### Table of mean nearest-neighbour distance, surface energy and density of states near the Fermi level for films with (11-20) faces

Listed here are 8 films with (11-20) faces with their mean nearest-neighbour distance, surface energy and density of states near the Fermi level. These are calculated values, obtained with LDA in Quantum ESPRESSO, not measurements.

```
crystal         crystal structure   film  mean nearest-neighbour distance (Å)  surface energy (J/m²)  DOS within 0.2 eV of the Fermi level (states/eV per atom)
Ti2CN(11-20)                 R-3m  8.9 Å                                2.034                    3.8                                                        0.4
Nb2N(11-20)                 P-31m  5.2 Å                                2.060                    3.3                                                        0.9
CoIrRu(11-20)                P3m1  6.6 Å                                2.438                    3.3                                                        1.4
HfMoCN(11-20)                P3m1  7.4 Å                                2.082                    3.1                                                        0.5
CoNiSi4(11-20)               R-3m  5.6 Å                                2.270                    2.0                                                        0.6
Cu2Au(11-20)            CdI2 type  5.4 Å                                2.418                    1.6                                                        0.4
PdSb(11-20)             NiAs type  6.1 Å                                2.631                    1.1                                                        0.6
TiClF(11-20)             P6_3/mmc  4.0 Å                                2.081                    0.4                                                        1.3
```

The density of states near the Fermi level does not follow the mean nearest-neighbour distance in any clear way across the crystals listed. A similar mean nearest-neighbour distance does not guarantee a similar density of states near the Fermi level. For Nb2N(11-20) and TiClF(11-20) the mean nearest-neighbour distance is 2.060 Å and 2.081 Å, while the density of states near the Fermi level is 0.9 states/eV per atom and 1.3 states/eV per atom.